**Crystals of space group P3m1 that contain nitrogen: density of states near the Fermi level, formation energy and lattice parameter a**

I ran AM05 calculations in Quantum ESPRESSO for 6 crystals of space group P3m1 that contain nitrogen, and the table collects their density of states near the Fermi level, formation energy and lattice parameter a.

```
crystal   DOS within 0.2 eV of the Fermi level (states/eV per atom)  formation energy (eV/atom)   a (Å)
ZrHf2C2N                                                       0.17                      -1.310  3.2500
TaMoCN                                                         0.26                      -0.506  2.9000
Hf2NbC2N                                                       0.26                      -1.127  3.2043
Zr2HfCN2                                                       0.29                      -1.578  3.2365
NbMoCN                                                         0.29                      -0.505  2.9001
HfTa2CN2                                                       0.36                      -1.108  3.1387
```

The largest lattice parameter a in the table belongs to ZrHf2C2N (3.2500 Å), the smallest to TaMoCN (2.9000 Å). As a rule, the higher the formation energy, the smaller the lattice parameter a, although the trend is not strict. ZrHf2C2N does not fit the trend. Compared with Zr2HfCN2, its formation energy is higher (-1.310 eV/atom against -1.578 eV/atom), while its lattice parameter a is larger (3.2500 Å against 3.2365 Å).